The table lists 9 point defects in crystals that contain iridium with their outward shift of the neighbours and defect formation energy. All values were calculated with PET-OMat-S in UPET.

| crystal | crystal structure | defect | mean outward shift of neighbours (Å) | defect formation energy (eV) |
|---|---|---|---|---|
| Al3CoNiIr | P4mm | Ir-on-Co antisite, cell of 24 atoms | 0.034 | −0.6 |
| Ni3IrSi2Ge2 | I4mm | Si-on-Ge antisite (6-fold site), cell of 32 atoms | −0.074 | −0.6 |
| V3Ir | Pm-3n | V-on-Ir antisite, cell of 32 atoms | −0.013 | −0.2 |
| PtIrMo6 | Pm-3 | Ir-on-Pt antisite, cell of 32 atoms | −0.011 | 0.0 |
| NbIr2BiS8 | – | S vacancy (site 5 of 8), sheet, cell of 35 atoms | 0.010 | 0.1 |
| Pt7Ir | Cmmm | Ir vacancy, cell of 31 atoms | −0.035 | 0.6 |
| TaIr3 | Cu3Au type | Ir vacancy, cell of 31 atoms | −0.017 | 3.1 |
| CoIrSi2 | P2_1 | Si-on-Co antisite, cell of 32 atoms | 0.035 | 3.5 |
| YIr2Si2 | P4/nmm | Ir-on-Y antisite, cell of 30 atoms | −0.039 | 4.4 |

Of all the crystals here, the Si-on-Co antisite in CoIrSi2 has the largest outward shift of the neighbours: 0.035 Å. At the other end sits the Si-on-Ge antisite in Ni3IrSi2Ge2, with −0.074 Å. The defect formation energy says little about the outward shift of the neighbours here. The two do not follow each other in any clear way.